**Calculated maximum atomic spin moment and maximum gap near the Fermi level in point defects in crystals that contain magnesium**

The table lists maximum atomic spin moment and maximum gap near the Fermi level for 20 point defects in crystals that contain magnesium. All values were calculated with HSE06 in VASP. The crystal structures had been relaxed beforehand with PBE.

```
crystal     crystal structure                                                                defect  max. spin moment of an atom (μB)  max. gap near the Fermi level (eV)
CsMgCl3              P6_3/mmc                                     Cs interstitial, cell of 31 atoms                               0.1                                4.64
LiMgH3                    R3c                                          Mg vacancy, cell of 69 atoms                               0.2                                4.28
MgZnSeS                  P3m1                                                                25% Fe                               3.6                                0.43
MgO                      R-3m    P-doped, −2.4% biaxial strain in the (111) plane, cell of 32 atoms                               0.3                                3.78
Mg3Al2N4                 C2/c                                                              8.33% Na                               0.1                                3.50
MgAlGaO4                 Imma                                            Bi-doped, cell of 28 atoms                               0.3                                2.39
Mg2TiGeO6                  R3                                   Mg-on-Ti antisite, cell of 40 atoms                               0.3                                4.11
MgNiO2                   R-3m                                          Ni vacancy, cell of 27 atoms                               1.6                                3.90
MgZn3Te4                P-43m                                                              8.33% Ga                               0.2                                1.28
MgTe                 wurtzite  Bi-doped, −0.5% biaxial strain in the (0001) plane, cell of 36 atoms                               0.3                                1.68
Mg3ZnO4                 Pm-3m                                                               12.5% N                               0.4                                1.95
MgZnCd2Te4                I-4                                            Au-doped, cell of 32 atoms                               0.1                                1.36
SrMgF4                 Cmc2_1                                            Na-doped, cell of 24 atoms                               0.3                                8.23
KMgF3        cubic perovskite                                            Bi-doped, cell of 35 atoms                               0.5                                5.25
Mg2ZnO3                  Immm                                          Zn vacancy, cell of 29 atoms                               0.3                                4.10
Rb2Mg2BiSb               P4mm                                            Na-doped, cell of 24 atoms                               0.2                                0.79
Mg5ZnO6                  P2/m                                                               8.33% N                               0.5                                3.35
MgZn5S6                  P3m1                                             P-doped, cell of 36 atoms                               0.3                                2.32
MgZnO2                   R-3m                                             N-doped, cell of 28 atoms                               0.5                                2.18
MgMnTe2                 P-4m2                                            Ga-doped, cell of 32 atoms                               4.4                                1.47
```

The maximum gap near the Fermi level does not follow the maximum atomic spin moment in any clear way here. In the table, 4 crystals contain tellurium. Their mean maximum gap near the Fermi level is 1.45 eV, against 3.45 eV for the rest.